## Table of maximum zone-centre phonon frequency without LO shift and transverse speed of sound for crystals that contain mercury

The table covers 10 crystals that contain mercury. Their maximum zone-centre phonon frequency without LO shift and transverse speed of sound were not measured but calculated, using r2SCAN as implemented in the unnamed plane-wave code.

\begin{tabular}{lrrr}
\hline
crystal & structure & max. phonon at Γ, no LO shift (cm⁻¹) & transverse speed of sound (km/s) \\
\hline
HgTe & P3\_221 & 177 & 1.08 \\
CdHgTeSe & P3m1 & 172 & 1.38 \\
HgCdSe2 & Cm & 181 & 1.45 \\
CdHg3SeS3 & Amm2 & 278 & 1.45 \\
CdHg4S5 & I-4m2 & 273 & 1.48 \\
ZnHg2Te3 & Imm2 & 170 & 1.53 \\
ZnHg4S5 & I-4m2 & 283 & 1.58 \\
Zn2Cd3Hg3Se8 & Cmm2 & 210 & 1.64 \\
Cd5HgSe3S3 & P3m1 & 288 & 1.68 \\
Zn2HgSeS2 & Cm & 322 & 2.11 \\
\hline
\end{tabular}

The maximum zone-centre phonon frequency without LO shift ranged from 170 cm⁻¹ for ZnHg2Te3 to 322 cm⁻¹ for Zn2HgSeS2. In most pairs of crystals, the one with the higher transverse speed of sound also had the higher maximum zone-centre phonon frequency without LO shift.

An example that did not follow was ZnHg2Te3 against HgCdSe2. The transverse speed of sound was 1.53 km/s for ZnHg2Te3 and 1.45 km/s for HgCdSe2, yet the maximum zone-centre phonon frequency without LO shift of ZnHg2Te3 (170 cm⁻¹) was lower than that of HgCdSe2 (181 cm⁻¹). The mean maximum zone-centre phonon frequency without LO shift was 289 cm⁻¹ for the 5 crystals that contain sulfur and 182 cm⁻¹ for the rest.